**Calculated longitudinal speed of sound, transverse speed of sound and Young's modulus of crystals of four elements**

The table below lists the longitudinal speed of sound, transverse speed of sound and Young's modulus of 19 crystals of four elements, calculated with PBE in VASP.

<table>
<tr><th>crystal</th><th>structure</th><th>longitudinal speed of sound (km/s)</th><th>transverse speed of sound (km/s)</th><th>Young's modulus (GPa)</th></tr>
<tr><td>Na2NbSbO6</td><td>Fm-3m</td><td>8.1</td><td>4.7</td><td>260</td></tr>
<tr><td>WMoSiN</td><td>Pmm2</td><td>6.1</td><td>3.1</td><td>257</td></tr>
<tr><td>NaLaHf2O6</td><td>P4/mmm</td><td>6.2</td><td>3.4</td><td>218</td></tr>
<tr><td>Ba2GaSbO6</td><td>P4/mmm</td><td>6.1</td><td>3.6</td><td>217</td></tr>
<tr><td>Na2LiCo3O6</td><td>C2/m</td><td>7.2</td><td>4.2</td><td>213</td></tr>
<tr><td>BaSn2PbO6</td><td>P4/mmm</td><td>5.6</td><td>3.2</td><td>207</td></tr>
<tr><td>Ru2Sb2TeS</td><td>P2_1</td><td>5.2</td><td>3.1</td><td>186</td></tr>
<tr><td>Sc2AlBiO6</td><td>R-3</td><td>6.5</td><td>3.6</td><td>179</td></tr>
<tr><td>LaGa2BiO6</td><td>R3</td><td>5.2</td><td>2.9</td><td>164</td></tr>
<tr><td>Li2TaNbO6</td><td>Pmm2</td><td>6.4</td><td>3.5</td><td>160</td></tr>
<tr><td>AlBSbP</td><td>R3m</td><td>6.4</td><td>3.8</td><td>142</td></tr>
<tr><td>TiPbSeO2</td><td>P4/mmm</td><td>5.0</td><td>2.8</td><td>140</td></tr>
<tr><td>Al2Ga2SbAs3</td><td>Pm</td><td>4.9</td><td>2.9</td><td>91</td></tr>
<tr><td>AlGa3Sb2P2</td><td>Amm2</td><td>4.9</td><td>2.9</td><td>91</td></tr>
<tr><td>AlSnAsSe</td><td>P4/mmm</td><td>4.5</td><td>2.6</td><td>91</td></tr>
<tr><td>ZnBeTeSe</td><td>P3m1</td><td>4.4</td><td>2.5</td><td>82</td></tr>
<tr><td>Ca6BiPCl6</td><td>P4/mmm</td><td>4.8</td><td>2.8</td><td>56</td></tr>
<tr><td>Cd2HgSeS2</td><td>P3m1</td><td>3.5</td><td>1.7</td><td>43</td></tr>
<tr><td>CsKICl</td><td>R3m</td><td>2.5</td><td>1.3</td><td>14</td></tr>
</table>

Na2NbSbO6 tops the table for Young's modulus with 260 GPa, while CsKICl comes last with 14 GPa. Sorting the table by longitudinal speed of sound shows the Young's modulus generally increasing as well, with some exceptions. For Sc2AlBiO6 and WMoSiN the pattern is reversed: Sc2AlBiO6 has the higher longitudinal speed of sound (6.5 km/s vs 6.1 km/s) but the lower Young's modulus (179 GPa vs 257 GPa). The comparison of AlBSbP with BaSn2PbO6 also runs counter to the trend. With 6.4 km/s, AlBSbP has the higher longitudinal speed of sound (the value for BaSn2PbO6 is 5.6 km/s), but its Young's modulus of 142 GPa is lower than the 207 GPa obtained for BaSn2PbO6. The 3 crystals that contain sodium have a mean Young's modulus of 230 GPa, compared with 132 GPa for the rest.

Whether each of these crystals can be made is not something this type of calculation can establish, and some exist only on paper.